The table below lists elastic constant C33, elastic constant C11, maximum zone-centre phonon frequency without LO shift and shear modulus for 11 crystals that contain arsenic. All values were calculated with PBE in VASP 6.6.1.

| crystal | structure | C33 (GPa) | C11 (GPa) | max. phonon at Γ, no LO shift (cm⁻¹) | shear modulus (GPa) |
|---|---|---|---|---|---|
| CsBa2AsBr2 | P-6m2 | 38 | 33.6 | 152 | 10.0 |
| Ga2In3Sb2As3 | R3m | 94 | 81.1 | 238 | 24.6 |
| Ca6AsPCl6 | P4/mmm | 89 | 89.2 | 279 | 26.1 |
| AlIn4As3P2 | R3m | 109 | 99.0 | 358 | 29.2 |
| Al2In4As3P3 | P3m1 | 125 | 104.4 | 414 | 31.5 |
| GaAlAs2 | P-4m2 | 101 | 125.3 | 358 | 40.2 |
| SrCoAgAs2 | P4/nmm | 130 | 132.6 | 250 | 40.1 |
| Ga7As2P5 | R3m | 153 | 143.7 | 370 | 48.0 |
| NbPbAsO6 | P312 | 104 | 213.1 | 704 | 39.2 |
| MnAs2O6 | P-31m | 164 | 314.2 | 677 | 62.9 |
| BAs | wurtzite | 357 | 317.9 | 685 | 126.6 |

Crystals with a higher elastic constant C11 mostly have a higher maximum zone-centre phonon frequency without LO shift as well. It is a tendency, not a strict rule. Against this, SrCoAgAs2 has a higher elastic constant C11 than AlIn4As3P2 (132.6 GPa against 99.0 GPa). Its maximum zone-centre phonon frequency without LO shift, 250 cm⁻¹, is lower than that of AlIn4As3P2, 358 cm⁻¹.